## Maximum atomic spin moment and work function for films with (10-10) faces, as calculated

Calculations with PBE in GPAW give the maximum atomic spin moment and work function for the 8 films with (10-10) faces in the table below.

```json
[
  {"crystal": "Fe3Si2Pb(10-10)", "crystal structure": "–", "film": "7 Å, Pb at the surface", "max. spin moment of an atom (μB)": 1.83, "work function (eV)": 4.3},
  {"crystal": "MnBi(10-10)", "crystal structure": "–", "film": "11 Å, Bi at the surface", "max. spin moment of an atom (μB)": 3.55, "work function (eV)": 4.3},
  {"crystal": "Al2Ru(10-10)", "crystal structure": "–", "film": "7 Å, Ru at the surface", "max. spin moment of an atom (μB)": 0.34, "work function (eV)": 4.4},
  {"crystal": "Fe3Si2Ge(10-10)", "crystal structure": "–", "film": "7 Å, Ge at the surface", "max. spin moment of an atom (μB)": 1.58, "work function (eV)": 4.5},
  {"crystal": "CrTe(10-10)", "crystal structure": "NiAs type", "film": "7.1 Å", "max. spin moment of an atom (μB)": 3.46, "work function (eV)": 4.5},
  {"crystal": "Mn3Bi2P(10-10)", "crystal structure": "–", "film": "11 Å, P at the surface", "max. spin moment of an atom (μB)": 3.52, "work function (eV)": 4.6},
  {"crystal": "MgNiO2(10-10)", "crystal structure": "R-3m", "film": "5.2 Å", "max. spin moment of an atom (μB)": 1.33, "work function (eV)": 4.7},
  {"crystal": "FeSe(10-10)", "crystal structure": "wurtzite", "film": "13.5 Å", "max. spin moment of an atom (μB)": 2.86, "work function (eV)": 5.0}
]
```

In this table, the work function and the maximum atomic spin moment show no clear relation to each other. Of all the crystals in the table, MnBi(10-10) has the largest maximum atomic spin moment, 3.55 μB, and Al2Ru(10-10) the smallest, 0.34 μB.